For 6 point defects in crystals that contain aluminium, the gap between filled and empty levels, maximum shift of a host atom and outward shift of the neighbours were calculated with PBE, using VASP. The results are given in the following table.

| crystal | crystal structure | defect | gap between filled and empty levels (eV) | max. shift of a host atom (Å) | mean outward shift of neighbours (Å) |
|---|---|---|---|---|---|
| AlGaIn2P4 | Pmm2 | In-on-Ga antisite, cell of 32 atoms | 1.2 | 0.14 | 0.14 |
| ScAlGa2O6 | R3 | Ga-on-Al antisite, cell of 40 atoms | 3.7 | 0.07 | 0.06 |
| AlInP2 | R3m | P vacancy (next to 1 Al and 3 In), cell of 27 atoms | 0.0 | 0.44 | −0.21 |
| Al3GaAsP3 | Pmm2 | P vacancy (site 3 of 3), cell of 31 atoms | 0.0 | 0.21 | −0.15 |
| MgAlGaO4 | R3m | Al-on-Ga antisite, cell of 28 atoms | 2.9 | 0.07 | −0.06 |
| Al3Ga2InN6 | P3m1 | In-on-Al antisite (site 2 of 3), cell of 36 atoms | 1.0 | 0.21 | 0.21 |

For the rest of the table the mean gap between filled and empty levels was 2.5 eV, whereas for the 3 crystals that contain phosphorus it was 0.4 eV. Crystals with a larger maximum shift of a host atom generally had a smaller gap between filled and empty levels.